Using UPET with PET-OMat-S, we computed the outward shift of the neighbours and maximum shift of a host atom of 16 point defects in crystals that contain aluminium. The table summarizes the results.

| crystal | crystal structure | defect | mean outward shift of neighbours (Å) | max. shift of a host atom (Å) |
|---|---|---|---|---|
| Al3In3P2N4 | P3m1 | In vacancy (site 2 of 3), cell of 35 atoms | -0.41 | 0.6 |
| LaYAl2O6 | R32 | La vacancy, cell of 39 atoms | 0.09 | 0.1 |
| Al2AsP | P-4m2 | Al-on-As antisite, cell of 32 atoms | 0.11 | 0.1 |
| VAlCo2 | Heusler | V vacancy, cell of 31 atoms | 0.03 | 0.0 |
| Al3SbAs2 | P3m1 | As vacancy (site 1 of 4), cell of 35 atoms | -0.20 | 0.4 |
| Al2Ga5As6P | R3m | As vacancy (site 1 of 6), cell of 41 atoms | -0.17 | 0.5 |
| Al2Ga5As7 | R3m | As vacancy (site 2 of 7), cell of 41 atoms | -0.15 | 0.7 |
| Al3GaP4 | Cm | P vacancy (site 2 of 4), cell of 31 atoms | -0.11 | 0.1 |
| Ti2AlC | P6_3/mmc | Ti-on-Al antisite, cell of 32 atoms | 0.01 | 0.1 |
| Al3InSb2As2 | Pmm2 | Al vacancy (site 3 of 3), cell of 31 atoms | -0.25 | 0.4 |
| AlGaSbAs | P3m1 | Ga vacancy, cell of 35 atoms | -0.19 | 0.4 |
| Al4Ga2As5P | P3m1 | Ga-on-As antisite (site 4 of 5), cell of 36 atoms | 0.05 | 0.1 |
| AlInSbN | P3m1 | Sb-on-Al antisite, cell of 36 atoms | -0.01 | 0.3 |
| Al4GaInSb6 | P3m1 | Al-on-Sb antisite (site 4 of 6), cell of 36 atoms | -0.12 | 0.1 |
| Al3InSb4 | Amm2 | In vacancy, cell of 31 atoms | -0.39 | 0.4 |
| AlIn2Sb3 | I-4m2 | Al-on-In antisite, cell of 30 atoms | -0.13 | 0.1 |

On the whole, entries whose outward shift of the neighbours is larger show a smaller maximum shift of a host atom. Despite an outward shift of the neighbours of -0.15 Å, larger than the -0.39 Å of the In vacancy in Al3InSb4, the As vacancy in Al2Ga5As7 has a maximum shift of a host atom of 0.7 Å, which is larger than the 0.4 Å of the In vacancy in Al3InSb4. Likewise, the maximum shift of a host atom of the Al-on-As antisite in Al2AsP is larger than that of the V vacancy in VAlCo2 (0.1 Å against 0.0 Å), even though the Al-on-As antisite in Al2AsP has the larger outward shift of the neighbours, 0.11 Å compared with 0.03 Å. The largest outward shift of the neighbours in the table belongs to the Al-on-As antisite in Al2AsP (0.11 Å), the smallest to the In vacancy in Al3In3P2N4 (-0.41 Å).